Table of calculated maximum gap near the Fermi level and distance to the site's neighbours for point defects in crystals that contain lithium

The following table summarizes the maximum gap near the Fermi level and distance to the site's neighbours calculated for 11 point defects in crystals that contain lithium, where every calculation used PBE in GPAW 26.7.0.

```json
[
  {"crystal": "LiCl", "crystal structure": "wurtzite", "defect": "Br-doped, cell of 48 atoms", "max. gap near the Fermi level (eV)": 5.7, "mean distance to neighbours (Å)": 2.52},
  {"crystal": "CsLi3S2", "crystal structure": "P-3m1", "defect": "As-doped, cell of 36 atoms", "max. gap near the Fermi level (eV)": 1.7, "mean distance to neighbours (Å)": 2.50},
  {"crystal": "LiGaS2", "crystal structure": "I-42d", "defect": "As-doped, cell of 32 atoms", "max. gap near the Fermi level (eV)": 1.7, "mean distance to neighbours (Å)": 2.55},
  {"crystal": "Na2LiAlH6", "crystal structure": "Fm-3m", "defect": "Pb-doped, cell of 40 atoms", "max. gap near the Fermi level (eV)": 1.5, "mean distance to neighbours (Å)": 2.15},
  {"crystal": "Li2CdGeSe4", "crystal structure": "I-42m", "defect": "Zn-doped, cell of 40 atoms", "max. gap near the Fermi level (eV)": 1.3, "mean distance to neighbours (Å)": 2.52},
  {"crystal": "LiYS2", "crystal structure": "R-3m", "defect": "25% Ti", "max. gap near the Fermi level (eV)": 1.2, "mean distance to neighbours (Å)": 2.57},
  {"crystal": "Li2AlGaTe4", "crystal structure": "I-4", "defect": "6.25% Br", "max. gap near the Fermi level (eV)": 1.2, "mean distance to neighbours (Å)": 2.77},
  {"crystal": "LiGaAsI", "crystal structure": "R3m", "defect": "14.3% Cd", "max. gap near the Fermi level (eV)": 0.6, "mean distance to neighbours (Å)": 2.83},
  {"crystal": "Li4Zn4As3P", "crystal structure": "P-43m", "defect": "In-doped, cell of 24 atoms", "max. gap near the Fermi level (eV)": 0.4, "mean distance to neighbours (Å)": 2.69},
  {"crystal": "BaLi4Se2I2", "crystal structure": "P4/mmm", "defect": "Bi-doped, cell of 36 atoms", "max. gap near the Fermi level (eV)": 0.4, "mean distance to neighbours (Å)": 2.77},
  {"crystal": "Li2ZnCdP2", "crystal structure": "R3m", "defect": "25% Bi", "max. gap near the Fermi level (eV)": 0.3, "mean distance to neighbours (Å)": 2.99}
]
```

The distance to the site's neighbours tends to decrease as the maximum gap near the Fermi level increases, so that crystals whose maximum gap near the Fermi level is larger mostly show a smaller distance to the site's neighbours. Not all pairs follow the trend. For Br-doped LiCl, the maximum gap near the Fermi level is larger than for Pb-doped Na2LiAlH6 (5.7 eV against 1.5 eV), while the distance to the site's neighbours of Br-doped LiCl (2.52 Å) is larger than that of Pb-doped Na2LiAlH6 (2.15 Å).